LDA calculations in CP2K give the effective electron mass, band gap and effective hole mass of the 7 crystals of three elements listed here. Relaxation of the structures was done separately, with PBEsol. The mean atomic mass needs no calculation beyond the formula.

```
crystal  structure  electron mass (mₑ)  mean atomic mass (u)  band gap (eV)  hole mass (mₑ)
Ge2N2O      Cmc2_1               0.334                  37.9           2.71             1.8
Al2GaN3         Cm               0.280                  27.6           3.40             0.7
Sc2GaN3       C2/m               0.315                  33.6           0.61             0.4
Si3SnO8        R3m               0.773                  27.6           3.02             1.9
SiSn3O8         C2               0.269                  42.7           1.03             2.2
GaAlAs2     Pmc2_1               0.071                  61.6           0.89             0.2
CdZnS2        P3m1               0.125                  60.5           1.11             0.4
```

The effective electron mass ranges from 0.071 mₑ for GaAlAs2 to 0.773 mₑ for Si3SnO8. The effective electron mass mostly falls as the mean atomic mass rises: a higher mean atomic mass tends to mean a smaller effective electron mass. Compare Ge2N2O with Al2GaN3: mean atomic mass 37.9 u against 27.6 u, effective electron mass 0.334 mₑ against 0.280 mₑ. The mean atomic mass of Ge2N2O is higher, and still its effective electron mass is larger. For the 3 crystals that contain oxygen, the mean effective electron mass is 0.459 mₑ. For the rest it is 0.198 mₑ.